We tabulate the band gap and volume per atom for 12 crystals that contain arsenic. Every entry was calculated. The method is r2SCAN+rVV10, and the program is VASP 6.6.1.

| crystal | structure | band gap (eV) | volume per atom (Å³) |
|---|---|---|---|
| B6AsN5 | R32 | 1.89 | 10.56 |
| NiAs | NiAs type | 0.00 | 13.97 |
| AlGa2B3As3N3 | P-62m | 0.79 | 15.98 |
| MoAs | WC type | 0.00 | 16.07 |
| NbAs | I4_1md | 0.00 | 17.48 |
| AlGa2As2N | Imm2 | 0.00 | 17.93 |
| Y2Pt2SbAs | R3m | 0.00 | 22.63 |
| GaAlAs2 | P-4m2 | 1.45 | 22.66 |
| Al2GaInAs2P2 | Cm | 1.26 | 22.69 |
| HgAsSe2 | R-3m | 0.00 | 22.84 |
| Ga6Sb3As2P | Pm | 0.37 | 24.96 |
| Ca3SbAs | Pm-3m | 0.96 | 32.56 |

The band gap and the volume per atom seem unrelated in this set. The 3 crystals that contain antimony have a mean volume per atom of 26.72 Å³. The remaining crystals average 17.80 Å³. Ca3SbAs has the largest volume per atom in the table, at 32.56 Å³. B6AsN5 has the smallest, at 10.56 Å³.